## Crystals of space group I-4m2 compared by elastic constant C11, volume per atom and band gap

This table covers 12 crystals of space group I-4m2. The elastic constant C11, volume per atom and band gap shown for each were calculated with PBE+D3(BJ), with CP2K as the code.

```
crystal	C11 (GPa)	volume per atom (Å³)	band gap (eV)
AlIn2As3	106.62	26.691	0.247
Al3As2N	178.90	17.703	0.300
Al3As2P	144.56	21.989	1.548
AlIn2P3	129.15	23.757	1.280
Zn3SeS2	121.88	20.616	1.711
Cd3SeS2	82.04	26.475	0.846
In3As2N	113.73	23.898	0.000
Al5Sb3As2	112.55	26.585	0.912
LaAlS3	137.23	25.507	0.182
Al2GaN3	379.56	10.821	3.238
GaIn2N3	242.60	14.416	0.000
Al2GaSb3	97.48	29.163	0.772
```

Crystals with a larger volume per atom tend to have a lower elastic constant C11, though not in every case. One exception is AlIn2As3 compared with Cd3SeS2: AlIn2As3 has the larger volume per atom of the two (26.691 Å³ against 26.475 Å³), yet its elastic constant C11 is higher (106.62 GPa against 82.04 GPa). The same happens with LaAlS3 and Zn3SeS2. The volume per atom of LaAlS3, at 25.507 Å³, is larger than the 20.616 Å³ of Zn3SeS2, but the elastic constant C11 of LaAlS3 is higher, at 137.23 GPa against 121.88 GPa.